The table below gives the lattice parameter b, lattice parameter a and band gap of 6 crystals of space group Pnna, calculated with PBEsol in VASP.

```
crystal   b (Å)   a (Å)  band gap (eV)
GaCl2     9.424  7.0700           3.43
K2Hf2O5  10.643  5.7811           4.46
WPbO4    11.765  5.6480           2.13
WSnO4    11.745  5.5796           0.86
NbSbO4   11.801  5.5636           2.46
WSiO4    11.548  5.3103           0.00
```

There is a general tendency for the band gap to be larger where the lattice parameter a is larger. An exception can be seen in GaCl2, whose lattice parameter a (7.0700 Å) is larger than that of K2Hf2O5 (5.7811 Å), while its band gap (3.43 eV) is smaller than that of K2Hf2O5 (4.46 eV). The 3 crystals that contain tungsten have a mean band gap of 1.00 eV, the others one of 3.45 eV. In the table, K2Hf2O5 has the largest band gap and WSiO4 the smallest band gap, with values of 4.46 eV and 0.00 eV respectively. It should be kept in mind that PBEsol usually underestimates band gaps compared with measurement.